Table of elastic constant C33 and mean nearest-neighbour distance for crystals that contain germanium

This table contains 12 crystals that contain germanium. Their elastic constant C33 and mean nearest-neighbour distance were computed with MACE-MPA-0 in MACE.

```
crystal	C33 (GPa)	mean nearest-neighbour distance (Å)
ZrHfSiGeO8 (I-4)	298	1.8018
Hf3Ge3N8 (P-6)	200	1.9173
Si3GeSn2C4 (R3m)	261	2.0422
Ni6Si2Ge (P-62m)	209	2.3683
Si3Ge (R-3m)	164	2.3810
Si9Ge5 (R3m)	160	2.3887
Si2Ge3Sn (I-4m2)	86	2.4631
NiIr2SiGe2 (P3m1)	82	2.4960
Si2GeSn2 (R3m)	118	2.5305
TiWSi2Ge2 (P4mm)	313	2.6570
CeCuAgGe2 (I-4m2)	135	2.6651
TaWGe4 (P4/mmm)	341	2.7414
```

Values of mean nearest-neighbour distance extend from 1.8018 Å, calculated for ZrHfSiGeO8, up to 2.7414 Å, calculated for TaWGe4. No clear relation between the elastic constant C33 and the mean nearest-neighbour distance is apparent in this table.